Table of band gaps, crystals that contain magnesium

Calculation setup: r2SCAN, code Quantum ESPRESSO 7.5. The table gives band gaps for 7 crystals that contain magnesium. Note on the mass column: it is determined by the formula and involves no calculation.

| crystal | structure | band gap (eV) | mean atomic mass (u) |
|---|---|---|---|
| LaMg2 | cubic Laves | 0.0 | 62.51 |
| MgZn2CdO4 | P3m1 | 0.3 | 41.43 |
| MgS | rock salt | 3.5 | 28.18 |
| MgSi | Cmcm | 0.0 | 26.20 |
| MgF2 | rutile | 8.1 | 20.77 |
| MgO | P4_2/mnm | 4.1 | 20.15 |
| MgO | rock salt | 5.7 | 20.15 |

Crystals with a larger band gap tend to have a lower mean atomic mass, though not without exceptions. MgZn2CdO4 and MgSi do not fit the tendency. The band gap of MgZn2CdO4 is larger (0.3 eV against 0.0 eV), while its mean atomic mass is higher (41.43 u against 26.20 u).